The band gap and effective electron mass of crystals that contain oxygen

For 6 crystals that contain oxygen, the band gap and effective electron mass were calculated with optB88-vdW using VASP, and the results are gathered in the following table. The geometries were not relaxed anew here, but taken from an earlier relaxation with r2SCAN. Whereas the other quantities were calculated, the mean atomic mass is obtained directly from the formula of each crystal.

```
crystal     structure  band gap (eV)  mean atomic mass (u)  electron mass (mₑ)
CuRhO2           R-3m           0.78                  49.6                0.55
ScPb2SbO6      P4/mmm           2.36                  67.7                0.30
NbAl2SbO8          Cm           3.06                  33.1                0.62
NbIn2SbO8          Cm           1.91                  47.7                0.37
TaNb2BiO10       Amm2           1.45                  52.6                1.01
ZrHf4GeO12       I222           4.35                  59.4                0.61
```

In this table, the mean atomic mass and the band gap do not appear to be related in any clear way. Within this set, ZrHf4GeO12 has the largest band gap, at 4.35 eV, whereas CuRhO2 has the smallest band gap, at 0.78 eV.